**Lattice parameter a and formation energy of crystals of space group P-62m that contain ruthenium from calculation**

The lattice parameter a and formation energy shown in the table for 12 crystals of space group P-62m that contain ruthenium are not measured but computed, using MACE-MPA-0 as implemented in MACE 0.3.16. The column for mean atomic mass stands apart from the rest, because it is determined by the formula rather than obtained from the calculations.

```json
[
  {"crystal": "PtRu2", "a (Å)": 4.74, "mean atomic mass (u)": 132, "formation energy (eV/atom)": 0.0498},
  {"crystal": "HfRuP", "a (Å)": 6.45, "mean atomic mass (u)": 104, "formation energy (eV/atom)": -1.0900},
  {"crystal": "HfRuB", "a (Å)": 6.42, "mean atomic mass (u)": 97, "formation energy (eV/atom)": -0.7433},
  {"crystal": "CoRu2", "a (Å)": 4.62, "mean atomic mass (u)": 87, "formation energy (eV/atom)": 0.1096},
  {"crystal": "NiRu2", "a (Å)": 4.62, "mean atomic mass (u)": 87, "formation energy (eV/atom)": 0.1121},
  {"crystal": "Ta2RuN3", "a (Å)": 5.17, "mean atomic mass (u)": 84, "formation energy (eV/atom)": -0.7193},
  {"crystal": "Ru6Si2Ge", "a (Å)": 6.09, "mean atomic mass (u)": 82, "formation energy (eV/atom)": -0.1558},
  {"crystal": "PdRuSi", "a (Å)": 6.37, "mean atomic mass (u)": 79, "formation energy (eV/atom)": -0.4595},
  {"crystal": "Ru2Si", "a (Å)": 6.05, "mean atomic mass (u)": 77, "formation energy (eV/atom)": -0.2819},
  {"crystal": "Zr3VRu3Si2", "a (Å)": 6.57, "mean atomic mass (u)": 76, "formation energy (eV/atom)": -0.7312},
  {"crystal": "ZrRuSi", "a (Å)": 6.78, "mean atomic mass (u)": 73, "formation energy (eV/atom)": -0.9457},
  {"crystal": "TiRuP", "a (Å)": 6.23, "mean atomic mass (u)": 60, "formation energy (eV/atom)": -1.0310}
]
```

Although Ta2RuN3 and Zr3VRu3Si2 hardly differ in formation energy (−0.7193 eV/atom and −0.7312 eV/atom), they are clearly apart in lattice parameter a, the values being 5.17 Å for Ta2RuN3 and 6.57 Å for Zr3VRu3Si2. On the whole, the formation energy and the lattice parameter a move in opposite directions: where the formation energy is higher, the lattice parameter a is mostly smaller, with some exceptions. A counterexample is provided by Zr3VRu3Si2, whose formation energy of −0.7312 eV/atom is higher than the −1.0310 eV/atom of TiRuP, while its lattice parameter a (6.57 Å) is nevertheless larger than the 6.23 Å of TiRuP. Averaged over the 5 crystals that contain silicon, the lattice parameter a comes to 6.37 Å. The remaining crystals give a mean of 5.46 Å.